**Results on band gap and electron affinity for films that contain chlorine**

The following table gives calculated values for 15 films that contain chlorine. The band gap and electron affinity were computed with r2SCAN, and all runs were performed with VASP 6.6.1. Before the present calculations, PBEsol had been used to relax the crystal structures.

```json
[
  {"crystal": "KClO3(010)", "crystal structure": "–", "film": "8 Å, O at the surface", "band gap (eV)": 5.58, "electron affinity (eV)": 1.39},
  {"crystal": "CaCl2(311)", "crystal structure": "fluorite", "film": "10.0 Å", "band gap (eV)": 5.81, "electron affinity (eV)": 2.53},
  {"crystal": "LiAgCl2(11-20)", "crystal structure": "R3m", "film": "4.0 Å", "band gap (eV)": 3.84, "electron affinity (eV)": 2.72},
  {"crystal": "GdCl3(0001)", "crystal structure": "P6_3/m", "film": "6.1 Å", "band gap (eV)": 2.80, "electron affinity (eV)": 4.50},
  {"crystal": "Rb2CdCl4(100)", "crystal structure": "I4/mmm", "film": "13.0 Å", "band gap (eV)": 3.82, "electron affinity (eV)": 2.67},
  {"crystal": "Ba2Ca3Cl10(001)", "crystal structure": "–", "film": "10 Å, Ba at the surface", "band gap (eV)": 4.92, "electron affinity (eV)": 0.72},
  {"crystal": "NaLiCl2(110)", "crystal structure": "P4/mmm", "film": "8.1 Å", "band gap (eV)": 6.18, "electron affinity (eV)": 0.88},
  {"crystal": "RbKCl2(110)", "crystal structure": "–", "film": "9 Å, Rb at the surface", "band gap (eV)": 5.16, "electron affinity (eV)": 0.75},
  {"crystal": "BaHCl(100)", "crystal structure": "–", "film": "9 Å, Ba at the surface", "band gap (eV)": 4.09, "electron affinity (eV)": 0.93},
  {"crystal": "K3S2Cl3O7(010)", "crystal structure": "–", "film": "8 Å, S at the surface", "band gap (eV)": 3.80, "electron affinity (eV)": 2.62},
  {"crystal": "K2SeCl2O5(010)", "crystal structure": "–", "film": "11 Å, Se at the surface", "band gap (eV)": 2.64, "electron affinity (eV)": 3.53},
  {"crystal": "AgCl(001)", "crystal structure": "rock salt", "film": "10.9 Å", "band gap (eV)": 1.60, "electron affinity (eV)": 4.00},
  {"crystal": "CaClF(111)", "crystal structure": "–", "film": "8 Å, F at the surface", "band gap (eV)": 5.46, "electron affinity (eV)": 1.09},
  {"crystal": "BaPbH2Cl2(100)", "crystal structure": "–", "film": "9 Å, Pb at the surface", "band gap (eV)": 2.57, "electron affinity (eV)": 2.57},
  {"crystal": "KCl(001)", "crystal structure": "rock salt", "film": "15.6 Å", "band gap (eV)": 5.83, "electron affinity (eV)": 0.72}
]
```

- Where the band gap is larger, the electron affinity is usually smaller.
- One departure from the trend concerns CaCl2(311) and Ba2Ca3Cl10(001). With a band gap of 5.81 eV, CaCl2(311) lies above Ba2Ca3Cl10(001) at 4.92 eV, but its electron affinity, 2.53 eV, is larger than that of Ba2Ca3Cl10(001), 0.72 eV.
- CaCl2(311) and KCl(001) have nearly the same band gap (5.81 eV and 5.83 eV) but clearly different values of electron affinity (2.53 eV and 0.72 eV).